The Young's modulus, longitudinal speed of sound and mean nearest-neighbour distance of crystals of space group Cm

We collect here the Young's modulus, longitudinal speed of sound and mean nearest-neighbour distance of 18 crystals of space group Cm. PET-OMAD-S calculations in UPET provide every value.

```
crystal	Young's modulus (GPa)	longitudinal speed of sound (km/s)	mean nearest-neighbour distance (Å)
Al3GaB2N6	233.1	9.0	1.690
NaSiGeN3	236.4	8.5	1.853
MgZrAl4N6	218.4	8.8	1.914
SiGe4SnC6	309.0	7.7	1.957
Ga3InAsN3	109.2	5.1	1.998
ScAl2B5P8	148.4	7.9	2.066
Al2Ga2Se5S	61.5	4.2	2.404
Al5SbAs3P	89.5	5.6	2.444
Mg5HgSe2S4	40.3	4.6	2.475
CdHgS2	41.4	3.6	2.529
Na2MgSnSe3S	16.2	3.3	2.547
AlIn5As6	67.7	4.1	2.560
TaNbAs2	156.6	4.8	2.595
ScNbSi2Te8	48.2	3.0	2.695
Na2In2SeS3	69.3	4.4	2.705
Cd6HgTe6Se	35.7	3.1	2.762
Sc3SbTe5Se	44.7	3.0	2.820
Ba2Mg4Bi3As	53.9	3.4	2.948
```

The Young's modulus ranges from 16.2 GPa for Na2MgSnSe3S to 309.0 GPa for SiGe4SnC6. Crystals with a higher Young's modulus tend to have a higher longitudinal speed of sound as well. Compare Ba2Mg4Bi3As with Mg5HgSe2S4: the Young's modulus of Ba2Mg4Bi3As, 53.9 GPa, exceeds that of Mg5HgSe2S4, 40.3 GPa, yet the longitudinal speed of sound of Ba2Mg4Bi3As, 3.4 km/s, is lower than the 4.6 km/s of Mg5HgSe2S4. Of the crystals in the table, 4 contain nitrogen. Their mean Young's modulus is 199.3 GPa, against 84.5 GPa for the remainder.